## Films that contain magnesium and their calculated surface energy and minimum direct gap

The table below lists the surface energy and minimum direct gap of 15 films that contain magnesium, all of which were calculated with PBEsol in VASP 6.6.1.

| crystal | crystal structure | film | surface energy (J/m²) | minimum direct gap (eV) |
|---|---|---|---|---|
| Mg4ZnO5(110) | C2/m | 11.3 Å | 2.405 | 1.86 |
| MgSiO3(001) | C2/c | 9.8 Å | 1.137 | 3.15 |
| Mg5TeS4(11-20) | R-3m | 5.7 Å | 0.937 | 0.17 |
| Mg2SeS(100) | Pmmn | 7.5 Å | 0.850 | 1.52 |
| CaMg2Bi2(0001) | P-3m1 | 15.2 Å | 0.557 | 0.60 |
| MgSnAs2(110) | I-42d | 4.3 Å | 0.541 | 1.30 |
| MgGeAs2(010) | Pna2_1 | 12.6 Å | 0.535 | 1.31 |
| MgCd2S3(010) | Imm2 | 12.2 Å | 0.446 | 2.01 |
| MgZn2CdS4(11-20) | R3m | 3.9 Å | 0.399 | 2.78 |
| MgCdSe2(11-20) | P3m1 | 10.7 Å | 0.382 | 1.86 |
| MgZnTe2(11-20) | P3m1 | 8.8 Å | 0.290 | 2.24 |
| MgCdTe2(11-20) | R3m | 4.6 Å | 0.279 | 2.39 |
| MgCd2Te2Se(11-20) | P3m1 | 4.5 Å | 0.269 | 2.29 |
| MgHgTeSe(11-20) | R3m | 11.1 Å | 0.268 | 1.00 |
| MgBeHgS3(11-20) | P3m1 | 7.7 Å | 0.264 | 1.96 |

The surface energy ranges from 0.264 J/m² for MgBeHgS3(11-20) up to 2.405 J/m² for Mg4ZnO5(110). No consistent trend links the minimum direct gap to the surface energy across these crystals. Although the surface energy of MgCd2Te2Se(11-20) (0.269 J/m²) is very close to that of MgHgTeSe(11-20) (0.268 J/m²), the two differ clearly in minimum direct gap, with 2.29 eV against 1.00 eV.